Calculations with r2SCAN in VASP 6.6.1 gave the maximum atomic spin moment and degree of spin polarisation near the Fermi level of the 8 crystals with the cubic perovskite structure shown below. All structures had been relaxed with PBEsol before these calculations. The column of mean atomic mass derives from composition alone.

| crystal | max. spin moment of an atom (μB) | degree of spin polarisation (%) | mean atomic mass (u) |
|---|---|---|---|
| YFeS3 | 2.7 | 66.26 | 48.19 |
| SrFeO3 | 3.2 | 0.63 | 38.29 |
| CaCoO3 | 2.0 | 74.64 | 29.40 |
| LaCoO3 | 1.3 | 79.32 | 49.17 |
| InFeO3 | 3.1 | 36.67 | 43.73 |
| RuPbO3 | 1.5 | 48.10 | 71.25 |
| ScFeS3 | 2.6 | 70.35 | 39.40 |
| LaFeS3 | 2.9 | 61.25 | 58.19 |

The degree of spin polarisation near the Fermi level ranges from 0.63 % for SrFeO3 to 79.32 % for LaCoO3. The maximum atomic spin moment and the degree of spin polarisation near the Fermi level broadly move in opposite directions across the table. Compare YFeS3 and RuPbO3. The maximum atomic spin moment is larger for YFeS3 (2.7 μB) than for RuPbO3 (1.5 μB), while the degree of spin polarisation near the Fermi level is higher for YFeS3 (66.26 %) than for RuPbO3 (48.10 %). Down the group, the degree of spin polarisation near the Fermi level falls at every step: ScFeS3 70.35 %, YFeS3 66.26 %, LaFeS3 61.25 %.